The band gap and formation energy of 10 crystals of four elements were calculated with PBEsol, using CP2K, and are given in the table. The mean atomic mass is fixed by the formula and is not a result of the runs.

```
crystal	structure	mean atomic mass (u)	band gap (eV)	formation energy (eV/atom)
ScAlCu2O4	P-3m1	32.9	1.7	-2.1916
K3TaNb2O9	P4mm	41.9	1.4	-2.6648
NaTi2BiO6	P4mm	42.4	2.3	-2.4444
W2MoTeO12	Pmmm	49.0	0.2	-1.7466
ZrTiSi3Ge	C222	49.3	0.0	-0.6012
CaNb2PbO6	P4/mmm	52.9	0.0	-2.4335
Rb2TaNbO6	Fm-3m	54.1	1.6	-2.6233
Ni6PtIrSi8	Pm	60.3	0.0	-0.5941
CoPdBiAs	Pmm2	112.3	0.0	-0.0030
CdHg4TeS4	R3m	117.1	0.0	-0.2489
```

On the whole, mean atomic mass runs against band gap: the larger the band gap, the lower the mean atomic mass, with exceptions. Rb2TaNbO6 and W2MoTeO12 go against this: Rb2TaNbO6 has the larger band gap (1.6 eV against 0.2 eV) but the higher mean atomic mass (54.1 u against 49.0 u).